### Calculated minimum direct gap, density and volume per atom of crystals of space group P-3m1

Calculated values (PBE+D3(BJ), VASP) of the minimum direct gap, density and volume per atom are listed for 8 crystals of space group P-3m1.

```
crystal    minimum direct gap (eV)  density (g/cm³)  volume per atom (Å³)
Mg3H4O5                        4.1              2.7                   8.2
AlBN2                          2.1              2.2                  12.2
Sc2SeS2                        1.6              2.9                  27.1
TiSn3S8                        0.6              4.3                  21.5
TiSnS4                         0.5              4.0                  20.4
Al2CdSiO6                      0.4              4.4                  10.9
Hf2TiS6                        0.4              5.4                  20.4
Al2HgSiO6                      0.2              5.7                  11.1
```

The largest minimum direct gap belongs to Mg3H4O5, at 4.1 eV. The smallest belongs to Al2HgSiO6, at 0.2 eV. In most cases, the crystal with the larger minimum direct gap has the lower density. This does not hold for Mg3H4O5 and AlBN2. The minimum direct gap of Mg3H4O5, 4.1 eV, exceeds the 2.1 eV of AlBN2, but the density of Mg3H4O5 is higher: 2.7 g/cm³ against 2.2 g/cm³. Average minimum direct gap of the 3 crystals that contain titanium: 0.5 eV. Of the others: 1.7 eV.